The table lists density of states near the Fermi level, density, Fermi velocity and mean nearest-neighbour distance for 10 crystals that contain platinum, calculated with LAK in VASP 6.6.1.

```json
[
  {"crystal": "PtW3", "structure": "Cu3Au type", "DOS within 0.2 eV of the Fermi level (states/eV per atom)": 0.647, "density (g/cm³)": 19.590, "mean Fermi velocity (×10⁵ m/s)": 6.60, "mean nearest-neighbour distance (Å)": 2.8179},
  {"crystal": "NbPtRh2", "structure": "P4/mmm", "DOS within 0.2 eV of the Fermi level (states/eV per atom)": 0.687, "density (g/cm³)": 13.275, "mean Fermi velocity (×10⁵ m/s)": 3.64, "mean nearest-neighbour distance (Å)": 2.7856},
  {"crystal": "AlPt3", "structure": "Cu3Au type", "DOS within 0.2 eV of the Fermi level (states/eV per atom)": 0.681, "density (g/cm³)": 16.785, "mean Fermi velocity (×10⁵ m/s)": 3.88, "mean nearest-neighbour distance (Å)": 2.7769},
  {"crystal": "MgPtSb", "structure": "half-Heusler", "DOS within 0.2 eV of the Fermi level (states/eV per atom)": 0.396, "density (g/cm³)": 8.879, "mean Fermi velocity (×10⁵ m/s)": 8.41, "mean nearest-neighbour distance (Å)": 2.7467},
  {"crystal": "PtRu", "structure": "WC type", "DOS within 0.2 eV of the Fermi level (states/eV per atom)": 1.395, "density (g/cm³)": 16.328, "mean Fermi velocity (×10⁵ m/s)": 3.52, "mean nearest-neighbour distance (Å)": 2.7460},
  {"crystal": "PtRu3", "structure": "Pmm2", "DOS within 0.2 eV of the Fermi level (states/eV per atom)": 1.095, "density (g/cm³)": 14.257, "mean Fermi velocity (×10⁵ m/s)": 3.81, "mean nearest-neighbour distance (Å)": 2.6952},
  {"crystal": "AlPt", "structure": "CsCl type", "DOS within 0.2 eV of the Fermi level (states/eV per atom)": 0.309, "density (g/cm³)": 12.600, "mean Fermi velocity (×10⁵ m/s)": 10.75, "mean nearest-neighbour distance (Å)": 2.6688},
  {"crystal": "PtIr3", "structure": "P2/m", "DOS within 0.2 eV of the Fermi level (states/eV per atom)": 1.149, "density (g/cm³)": 20.842, "mean Fermi velocity (×10⁵ m/s)": 5.22, "mean nearest-neighbour distance (Å)": 2.6601},
  {"crystal": "Pt2Si", "structure": "I4/mmm", "DOS within 0.2 eV of the Fermi level (states/eV per atom)": 0.238, "density (g/cm³)": 14.595, "mean Fermi velocity (×10⁵ m/s)": 11.20, "mean nearest-neighbour distance (Å)": 2.4933},
  {"crystal": "PtB", "structure": "NiAs type", "DOS within 0.2 eV of the Fermi level (states/eV per atom)": 0.404, "density (g/cm³)": 15.213, "mean Fermi velocity (×10⁵ m/s)": 6.39, "mean nearest-neighbour distance (Å)": 2.0988}
]
```

Crystals with a higher density of states near the Fermi level tend to have a lower Fermi velocity. Exceptions exist, among them PtIr3 and NbPtRh2. The density of states near the Fermi level of PtIr3 is higher (1.149 states/eV per atom versus 0.687 states/eV per atom), while its Fermi velocity is higher (5.22 ×10⁵ m/s versus 3.64 ×10⁵ m/s). The highest Fermi velocity belongs to Pt2Si (11.20 ×10⁵ m/s), the lowest to PtRu (3.52 ×10⁵ m/s).